### Table of Debye temperature, refractive index and Young's modulus for crystals that contain silver

The table below lists Debye temperature, refractive index and Young's modulus for 18 crystals that contain silver. All values were calculated with PBEsol in VASP.

| crystal | elastic Debye temperature (K) | long-wavelength refractive index | Young's modulus (GPa) |
|---|---|---|---|
| Li5AgI6 (P31m) | 117.27 | 1.89 | 13.20 |
| Li2NbAgS4 (P-42m) | 196.58 | 1.93 | 21.34 |
| Li2AgI3 (Cmc2_1) | 113.42 | 1.96 | 13.73 |
| NaAgH2O2 (Pma2) | 271.33 | 2.00 | 36.86 |
| LiAgCl2 (P4/mmm) | 226.49 | 2.06 | 35.91 |
| CsAg2I3 (Cmcm) | 99.57 | 2.08 | 13.90 |
| RbAg2I3 (Cmcm) | 107.84 | 2.08 | 15.45 |
| Ba2CuAgO3 (Cm) | 212.08 | 2.16 | 45.70 |
| NaAgBr2 (P4/mmm) | 180.38 | 2.17 | 32.77 |
| CsRbAgSbCl6 (F-43m) | 179.86 | 2.19 | 27.77 |
| LiAg3Cl4 (Pm-3m) | 179.18 | 2.20 | 28.82 |
| LiAg5I6 (P31m) | 108.40 | 2.23 | 16.34 |
| Mg2AlAgS4 (I-42m) | 306.86 | 2.24 | 53.07 |
| AlAgS2 (I-42d) | 281.43 | 2.47 | 57.99 |
| LiTaNbAgO6 (R3) | 416.39 | 2.49 | 145.61 |
| Al2CuAgS4 (I-4) | 336.93 | 2.56 | 74.80 |
| AlAgSeS (I2_12_12_1) | 199.81 | 2.59 | 35.88 |
| ScAgS2 (P3m1) | 265.66 | 2.98 | 57.16 |

The refractive index of ScAgS2 is the highest here, 2.98. The refractive index of Li5AgI6 is the lowest, 1.89. Crystals with a higher Young's modulus mostly have a higher refractive index as well. It is a tendency, not a strict rule. NaAgH2O2 and LiAg5I6 go against this. NaAgH2O2 has the higher Young's modulus, 36.86 GPa against 16.34 GPa. Yet its refractive index is lower, 2.00 against 2.23.